The following table reports calculated density, static permittivity and formation energy for 16 crystals of space group C2, obtained with PBEsol in VASP.

| crystal | density (g/cm³) | static relative permittivity | formation energy (eV/atom) |
|---|---|---|---|
| SiGeSn2Se4S4 | 4.04 | 10.45 | −0.356 |
| HfTiSe2S2 | 4.52 | 9.83 | −0.989 |
| Cs3RbO4 | 4.64 | 7.33 | −1.116 |
| SiC2O6 | 3.18 | 6.65 | −1.588 |
| K2GePbO4 | 4.99 | 14.02 | −1.617 |
| TiC2O6 | 3.15 | 9.47 | −1.722 |
| SiGe2SnO8 | 3.80 | 5.76 | −1.906 |
| TiSn2O6 | 5.48 | 11.12 | −2.103 |
| TiGe2O6 | 3.50 | 6.66 | −2.151 |
| Si3SnO8 | 2.93 | 4.76 | −2.496 |
| KLiTaNbO6 | 5.03 | 13.85 | −2.648 |
| Li4ZrTiO6 | 3.94 | 37.71 | −2.781 |
| TiSi2O6 | 2.50 | 5.56 | −2.929 |
| ZrTi2O6 | 2.48 | 6.96 | −3.092 |
| HfTi2O6 | 3.28 | 6.40 | −3.122 |
| LuYSi2O7 | 5.17 | 9.02 | −3.369 |

In general, the density increases with the static permittivity, so that a higher static permittivity mostly goes along with a higher density. For Li4ZrTiO6 and LuYSi2O7 the trend is reversed: Li4ZrTiO6 has the higher static permittivity of the two (37.71 against 9.02), while its density is lower (3.94 g/cm³ against 5.17 g/cm³).